A table of ionisation energy and mean nearest-neighbour distance for films that contain oxygen

Here we look at 16 films that contain oxygen. For each one, PBE calculations in VASP gave the ionisation energy and mean nearest-neighbour distance shown in the table.

| crystal | crystal structure | film | ionisation energy (eV) | mean nearest-neighbour distance (Å) |
|---|---|---|---|---|
| Si2Ge3O10(001) | – | 7 Å, Si at the surface | 7.561 | 1.7667 |
| Lu2Si2O7(110) | C2/m | 5.3 Å | 6.399 | 1.7337 |
| BaHgO2(11-20) | R-3m | 6.3 Å | 3.873 | 2.1450 |
| Ag2O(111) | Pn-3m | 5.6 Å | 5.413 | 2.0808 |
| Na2HgO2(110) | I4/mmm | 7.4 Å | 4.821 | 2.1437 |
| Mg2ZnCdO4(11-20) | P3m1 | 6.7 Å | 5.697 | 1.9589 |
| GeO2(100) | rutile | 8.9 Å | 8.339 | 1.8716 |
| MgZnO2(100) | Ama2 | 14.8 Å | 5.592 | 1.9476 |
| Cu2O(111) | Pn-3m | 9.9 Å | 4.827 | 1.8594 |
| AlGa3O6(100) | – | 12 Å, Al at the surface | 6.750 | 1.8763 |
| ScAlO3(11-20) | R3c | 5.1 Å | 6.402 | 1.8801 |
| ZrHfO4(100) | Pmmn | 7.2 Å | 5.948 | 2.0202 |
| In2Si2O7(110) | C2/m | 10.5 Å | 7.241 | 1.7363 |
| TiGeO4(100) | Cmmm | 16.2 Å | 7.476 | 1.8871 |
| TiO2(001) | I4_1/amd | 7.3 Å | 6.263 | 1.9454 |
| Li2O(110) | antifluorite | 4.9 Å | 4.717 | 1.9480 |

Among these crystals, BaHgO2(11-20) has the lowest ionisation energy (3.873 eV) and GeO2(100) the highest (8.339 eV). In most cases a crystal with a larger mean nearest-neighbour distance than another has a lower ionisation energy. An exception is TiO2(001): its mean nearest-neighbour distance is larger than that of Cu2O(111) (1.9454 Å against 1.8594 Å), yet its ionisation energy is higher (6.263 eV against 4.827 eV). GeO2(100) and Lu2Si2O7(110) also break the trend. Of the two, GeO2(100) has the larger mean nearest-neighbour distance, 1.8716 Å compared with 1.7337 Å, yet its ionisation energy, 8.339 eV, is higher than that of Lu2Si2O7(110), 6.399 eV. A similar mean nearest-neighbour distance does not mean a similar ionisation energy. GeO2(100) and Cu2O(111) have a mean nearest-neighbour distance of 1.8716 Å and 1.8594 Å, but an ionisation energy of 8.339 eV and 4.827 eV.